We calculated the volume per atom, density and lattice parameter c of 9 crystals of the CdI2 type that contain platinum with EAM in LAMMPS 22 Jul 2025 and list the results below.

\begin{tabular}{lrrr}
\hline
crystal & volume per atom (Å³) & density (g/cm³) & c (Å) \\
\hline
Ni2Pt & 12.038 & 14.4 & 6.1974 \\
Co2Pt & 12.382 & 14.0 & 6.2779 \\
Cu2Pt & 12.444 & 14.3 & 6.3283 \\
NiPt2 & 13.563 & 18.3 & 6.4724 \\
CuPt2 & 13.687 & 18.3 & 6.5267 \\
Pd2Pt & 14.676 & 15.4 & 6.7824 \\
PdPt2 & 14.863 & 18.5 & 6.8036 \\
AuPt2 & 15.790 & 20.6 & 7.0378 \\
Ag2Pt & 15.843 & 14.4 & 7.1235 \\
\hline
\end{tabular}

The volume per atom ranges from 12.038 Å³ for Ni2Pt to 15.843 Å³ for Ag2Pt. Sorted by lattice parameter c, the crystals appear in exactly the same order as sorted by volume per atom.